### The volume per atom, bulk modulus and Poisson's ratio of crystals of space group Amm2 that contain nickel

Below are the volume per atom, bulk modulus and Poisson's ratio of 8 crystals of space group Amm2 that contain nickel. None of these numbers comes from experiment. They were all calculated in SevenNet at the SevenNet-l3i5 level. A word of caution. These calculations do not show whether a crystal can be made. Some of the crystals here exist only on paper.

<table>
<tr><th>crystal</th><th>volume per atom (Å³)</th><th>bulk modulus (GPa)</th><th>Poisson's ratio</th></tr>
<tr><td>Fe2CoNi3B6</td><td>8.089</td><td>254</td><td>0.355</td></tr>
<tr><td>MnCoNi6</td><td>10.907</td><td>178</td><td>0.291</td></tr>
<tr><td>MnFeNi9Pt</td><td>11.349</td><td>201</td><td>0.335</td></tr>
<tr><td>Co2NiPt</td><td>12.166</td><td>220</td><td>0.378</td></tr>
<tr><td>Fe6Co2NiPt3</td><td>12.695</td><td>195</td><td>0.358</td></tr>
<tr><td>Ni4Pt2Si3</td><td>12.889</td><td>171</td><td>0.396</td></tr>
<tr><td>NiPd3Pt2Si3</td><td>14.102</td><td>191</td><td>0.408</td></tr>
<tr><td>Ni4CuAuSn2</td><td>14.231</td><td>139</td><td>0.400</td></tr>
</table>

There is a trend here. As the Poisson's ratio goes up, the volume per atom tends to go up too. Expect some exceptions. The trend does not hold for every pair. Compare Fe2CoNi3B6 with MnCoNi6. The Poisson's ratio of Fe2CoNi3B6 is 0.355, that of MnCoNi6 is 0.291. But the volume per atom of Fe2CoNi3B6 is smaller, at 8.089 Å³ against 10.907 Å³. In this table, 4 crystals contain cobalt. Their mean Poisson's ratio is 0.345. The remaining crystals average 0.385.